The table below lists effective hole mass, effective electron mass, density and formation energy for 6 crystals that contain nitrogen. All values were calculated with LDA in Quantum ESPRESSO.

| crystal | structure | hole mass (mₑ) | electron mass (mₑ) | density (g/cm³) | formation energy (eV/atom) |
|---|---|---|---|---|---|
| KCu2BN2 | I4/mmm | 1.047 | 0.477 | 5.1 | -0.113 |
| CaMg2PN | P4/mmm | 0.132 | 0.064 | 2.8 | -1.014 |
| HfCdN2 | I4_1/amd | 0.588 | 0.228 | 10.8 | -1.030 |
| La2AsN | P3m1 | 0.786 | 0.318 | 5.5 | -1.085 |
| Si2GeN4 | P2_1/m | 1.129 | 0.497 | 4.0 | -1.110 |
| Y2AsN | P3m1 | 1.304 | 0.306 | 4.7 | -1.220 |

Crystals with a higher formation energy tend to have a smaller effective hole mass. KCu2BN2 and HfCdN2 go against this trend: KCu2BN2 has the higher formation energy of the two (-0.113 eV/atom against -1.030 eV/atom), yet its effective hole mass is larger (1.047 mₑ against 0.588 mₑ). KCu2BN2 shows the highest formation energy in the table, at -0.113 eV/atom, while Y2AsN shows the lowest, at -1.220 eV/atom.

As is usual for LDA, volumes are slightly smaller than measured and densities slightly higher.